For 12 crystals of space group R3m, the densities given below were computed with UPET at the PET-OMat-S level. The mean atomic mass is fixed by the chemical formula and therefore does not depend on the calculations.

| crystal | mean atomic mass (u) | density (g/cm³) |
|---|---|---|
| ZnGeN2 | 42 | 5.768 |
| In5B2As3P4 | 67 | 4.781 |
| K2TaNbO6 | 45 | 5.565 |
| ScGaN2 | 36 | 4.459 |
| AlBiO3 | 57 | 8.199 |
| ZnIn3Pt2 | 133 | 10.274 |
| Al3GaBiAs3 | 73 | 4.688 |
| BeGeP2 | 36 | 3.358 |
| Fe3Co3Si2 | 50 | 7.492 |
| Zr2Co2BiSb | 105 | 8.950 |
| Si3C | 24 | 2.693 |
| Cd3Cu2P10 | 52 | 4.307 |

The highest density in the table, 10.274 g/cm³, belongs to ZnIn3Pt2, and the lowest, 2.693 g/cm³, to Si3C. The mean atomic mass generally follows the density, being higher in crystals whose density is higher. A counterexample is given by Fe3Co3Si2 and Al3GaBiAs3. With a density of 7.492 g/cm³, Fe3Co3Si2 exceeds Al3GaBiAs3 (4.688 g/cm³) in this respect, but its mean atomic mass, 50 u, is lower than the 73 u found for Al3GaBiAs3. For Al3GaBiAs3 the volume per atom is 25.88 Å³, whereas for Fe3Co3Si2 it is 11.10 Å³. This difference outweighs the heavier atoms of Al3GaBiAs3, which is consequently the less dense crystal. Crystals that contain phosphorus, 3 in number, show a mean density of 4.149 g/cm³, whereas the others show a mean of 6.454 g/cm³.